# Nitrogen vacancies in crystals that contain nitrogen: maximum gap near the Fermi level, outward shift of the neighbours and maximum shift of a host atom

For 8 nitrogen vacancies in crystals that contain nitrogen we now have maximum gap near the Fermi level, outward shift of the neighbours and maximum shift of a host atom, calculated at the LDA level in Quantum ESPRESSO 7.5. They are all in the table.

| crystal | crystal structure | defect | max. gap near the Fermi level (eV) | mean outward shift of neighbours (Å) | max. shift of a host atom (Å) |
|---|---|---|---|---|---|
| Y2Sc3N5 | C2/m | N vacancy (next to 2 Sc and 4 Y), cell of 29 atoms | 0.24 | 0.1 | 0.12 |
| Sc2AlN3 | C2/m | N vacancy (next to 6 Sc), cell of 35 atoms | 0.25 | 0.1 | 0.06 |
| YSc3InN5 | Cm | N vacancy (next to 1 In and 5 Sc), cell of 29 atoms | 0.38 | 0.1 | 0.31 |
| ScAlN2 | R3m | N vacancy (next to 1 Al and 3 Sc), cell of 27 atoms | 1.12 | 0.0 | 0.06 |
| GaN | zinc blende | N vacancy, cell of 31 atoms | 2.55 | −0.1 | 0.06 |
| Si3N4 | P31c | N vacancy (site 3 of 4), cell of 27 atoms | 1.36 | −0.1 | 0.23 |
| AlGaIn4N6 | P3m1 | N vacancy (site 2 of 6), cell of 35 atoms | 0.58 | −0.1 | 0.15 |
| Ge3N4 | P6_3/m | N vacancy (site 2 of 2), cell of 27 atoms | 1.52 | −0.1 | 0.11 |

In this table, maximum gap near the Fermi level and maximum shift of a host atom don't show any clear relation.